This page collects the calculated densities of states near the Fermi level of 7 crystals that contain silicon, obtained with PBE in PySCF. Mean atomic masses come from the formulas, not from the calculations.

| crystal | DOS within 0.2 eV of the Fermi level (states/eV per atom) | mean atomic mass (u) |
|---|---|---|
| Si2GeC (Pmn2_1) | 0.11 | 35.2 |
| Si6SnC (R3m) | 0.08 | 37.4 |
| WMoSi4 (P4/mmm) | 0.09 | 65.4 |
| Zr3Ru2WSi3 (Amm2) | 0.39 | 82.7 |
| PdRu4Si (P-6m2) | 1.32 | 89.8 |
| Pt2Si3 (P6_3/mmc) | 0.31 | 94.9 |
| SiPbBi2 (P3m1) | 0.56 | 163.3 |

A higher mean atomic mass tends to go with a higher density of states near the Fermi level. Si6SnC and Si2GeC are an exception. With 37.4 u against 35.2 u, Si6SnC has the higher mean atomic mass, yet its density of states near the Fermi level of 0.08 states/eV per atom is lower than the 0.11 states/eV per atom of Si2GeC. The highest density of states near the Fermi level belongs to PdRu4Si at 1.32 states/eV per atom, the lowest density of states near the Fermi level to Si6SnC at 0.08 states/eV per atom.